Below are 15 crystals that contain oxygen. For each, the table gives density and volume per atom, calculated with r2SCAN in the unnamed plane-wave code.

| crystal | density (g/cm³) | volume per atom (Å³) |
|---|---|---|
| HfSi3O8 (P-4m2) | 2.747 | 19.684 |
| MgO (R-3m) | 3.571 | 9.370 |
| Mg2TiGeO6 (R3) | 4.416 | 9.968 |
| Y2SeO2 (I4/mmm) | 5.439 | 17.632 |
| HfTi3O8 (C2/m) | 5.702 | 10.922 |
| NaBi4IO6 (P6/mmm) | 5.866 | 25.519 |
| CoNi2O4 (spinel) | 5.906 | 9.652 |
| LaNbO4 (P2/c) | 5.935 | 13.793 |
| La2ScAlO6 (R-3) | 6.137 | 12.062 |
| LiTaO3 (cubic perovskite) | 6.453 | 12.139 |
| Ga2O3 (Pbcn) | 6.634 | 9.383 |
| NaTaO3 (cubic perovskite) | 6.817 | 12.273 |
| SrHfAl2O6 (I-42m) | 6.837 | 10.105 |
| ScNbPb2O6 (Amm2) | 7.706 | 13.968 |
| LuGaO3 (P6_3cm) | 8.235 | 11.804 |

Knowing the density of a crystal here does not help predict its volume per atom. Density is the mean atomic mass divided by the volume per atom. With mass in u and volume in Å³, multiply by 1.6605 to get g/cm³.

The highest density belongs to LuGaO3 (8.235 g/cm³). The lowest density belongs to HfSi3O8 (2.747 g/cm³). A similar density does not mean a similar volume per atom. NaBi4IO6 and LaNbO4 show this: 5.866 g/cm³ and 5.935 g/cm³, but 25.519 Å³ and 13.793 Å³.